**Calculated lattice parameter a and formation energy of crystals of space group Cmmm that contain rhodium**

Using UPET, the lattice parameter a and formation energy of 6 crystals of space group Cmmm that contain rhodium were calculated with PET-OMAD-S. The results are tabulated below.

```
crystal     a (Å)  formation energy (eV/atom)
Al3PtRh2     4.08                      −1.050
Al3Rh2Ir     4.21                      −1.042
Zr3Cu2Rh     4.49                      −0.339
TiAl8CuRh2   5.40                      −0.326
Pt3Rh        5.49                      −0.013
AuRh3        5.45                       0.158
```

Where the formation energy is higher, the lattice parameter a is usually larger too. One exception is given by AuRh3 and Pt3Rh, with values of formation energy of 0.158 eV/atom and −0.013 eV/atom and values of lattice parameter a of 5.45 Å and 5.49 Å. Here the crystal with the higher formation energy, AuRh3, has the smaller lattice parameter a. The largest lattice parameter a in the table is found for Pt3Rh (5.49 Å), the smallest for Al3PtRh2 (4.08 Å). The mean lattice parameter a is 4.56 Å for the 3 crystals that contain aluminium and 5.14 Å for all others.